## Sulfur-doped crystals: distance to the site's neighbours, gap between filled and empty levels and change in volume per atom

I calculated the distance to the site's neighbours, gap between filled and empty levels and change in volume per atom of 9 sulfur-doped crystals with r2SCAN in the unnamed code, and the table below lists the results.

| crystal | crystal structure | defect | mean distance to neighbours (Å) | gap between filled and empty levels (eV) | change in volume (%) |
|---|---|---|---|---|---|
| Mg2VO3 | Immm | S-doped, cell of 36 atoms | 2.305 | 2.031 | 4.5 |
| LiNbO3 | R3c | S-doped, cell of 40 atoms | 2.356 | 2.427 | 3.9 |
| Bi2SeO2 | I4/mmm | S-doped, cell of 25 atoms | 3.532 | 0.923 | -0.9 |
| Ba2In2O5 | Ima2 | S-doped, cell of 36 atoms | 2.427 | 1.316 | 3.5 |
| AlGa5As6 | R3 | S-doped, cell of 24 atoms | 2.466 | 0.000 | -0.1 |
| Sr2Hf3O8 | C2/m | S-doped, cell of 26 atoms | 2.513 | 4.282 | 2.9 |
| Al4GaInAs2P4 | C2 | S-doped, cell of 36 atoms | 2.495 | 0.000 | -0.7 |
| Ga2HgSe4 | I-4 | S-doped, cell of 35 atoms | 2.400 | 1.416 | -0.6 |
| MgZn5O6 | P3m1 | S-doped, cell of 36 atoms | 2.254 | 1.425 | 3.0 |

- The distance to the site's neighbours and the change in volume per atom tend to move in opposite directions in this table, although a few rows break the pattern.
- I note S-doped LiNbO3 as an exception. Against S-doped MgZn5O6, it has the larger distance to the site's neighbours (2.356 Å against 2.254 Å), while its change in volume per atom is larger (3.9 % against 3.0 %).
- There is one more case of this kind. Although the distance to the site's neighbours of S-doped Sr2Hf3O8 (2.513 Å) is larger than that of S-doped Ga2HgSe4 (2.400 Å), the change in volume per atom of S-doped Sr2Hf3O8 is larger, 2.9 % compared with -0.6 % for S-doped Ga2HgSe4.
- The change in volume per atom runs from -0.9 % for S-doped Bi2SeO2 up to 4.5 % for S-doped Mg2VO3.
- The 6 crystals that contain oxygen have a mean change in volume per atom of 2.8 %, the others one of -0.5 %.